Below are PBE values of bulk modulus, minimum optical phonon frequency, elastic constant C11 and shear modulus for 9 crystals of space group P-6m2, obtained with CP2K 2026.2.

<table>
<tr><th>crystal</th><th>bulk modulus (GPa)</th><th>min. optical phonon at Γ (cm⁻¹)</th><th>C11 (GPa)</th><th>shear modulus (GPa)</th></tr>
<tr><td>SrCaO2</td><td>87.4</td><td>136.8</td><td>160</td><td>46</td></tr>
<tr><td>ScGaIn2O6</td><td>158.6</td><td>74.9</td><td>249</td><td>65</td></tr>
<tr><td>KSn2AsBr2</td><td>27.3</td><td>43.0</td><td>38</td><td>12</td></tr>
<tr><td>ZrHfN2</td><td>253.3</td><td>146.2</td><td>496</td><td>151</td></tr>
<tr><td>W2MoN3</td><td>351.2</td><td>80.4</td><td>631</td><td>146</td></tr>
<tr><td>Y4As2Se3</td><td>56.2</td><td>-28.2</td><td>97</td><td>21</td></tr>
<tr><td>HfMoN2</td><td>286.9</td><td>148.0</td><td>512</td><td>181</td></tr>
<tr><td>BaCaO2</td><td>77.8</td><td>114.7</td><td>129</td><td>28</td></tr>
<tr><td>NbMoN2</td><td>331.9</td><td>178.0</td><td>582</td><td>188</td></tr>
</table>

Crystals with a higher shear modulus mostly have a higher minimum optical phonon frequency as well. Counter to this, the minimum optical phonon frequency of ScGaIn2O6 (74.9 cm⁻¹) is lower than that of BaCaO2 (114.7 cm⁻¹), although ScGaIn2O6 has the higher shear modulus (65 GPa against 28 GPa). The minimum optical phonon frequency is highest for NbMoN2, at 178.0 cm⁻¹, and lowest for Y4As2Se3, at -28.2 cm⁻¹. Averaged over the 4 crystals that contain nitrogen, the minimum optical phonon frequency is 138.2 cm⁻¹. The remaining crystals average 68.2 cm⁻¹. In the phonon table, a negative frequency stands for an imaginary one, which shows that the structure is not stable in this form.